# Formation energy and band gap of crystals of space group I-42d

For 9 crystals of space group I-42d, the table reports formation energy and band gap as obtained from calculations with PBE. These calculations were carried out in ABINIT. The column of mean atomic masses is derived from the formulas, not from the calculations.

| crystal | mean atomic mass (u) | formation energy (eV/atom) | band gap (eV) |
|---|---|---|---|
| LiPN2 | 16 | -0.81 | 3.8 |
| AlCuS2 | 39 | -0.82 | 1.6 |
| AgGaS2 | 60 | -0.52 | 0.9 |
| ZnBeSe2 | 58 | -0.75 | 2.4 |
| LiCuH2 | 18 | -0.18 | 1.8 |
| ZnBeO2 | 27 | -2.03 | 2.7 |
| MgSiN2 | 20 | -1.15 | 3.5 |
| CuInS2 | 61 | -0.49 | 0.0 |
| YCuS2 | 54 | -1.21 | 1.4 |

Where the mean atomic mass is higher, the band gap is usually smaller. The trend does not hold for ZnBeSe2 relative to AlCuS2. The mean atomic mass is higher for ZnBeSe2 (58 u) than for AlCuS2 (39 u). The band gap of ZnBeSe2 (2.4 eV) is nonetheless larger than that of AlCuS2 (1.6 eV). At 3.8 eV, the band gap of LiPN2 is the largest in the set. At 0.0 eV, that of CuInS2 is the smallest. The 4 crystals that contain sulfur have a mean band gap of 1.0 eV. The remaining crystals average 2.8 eV.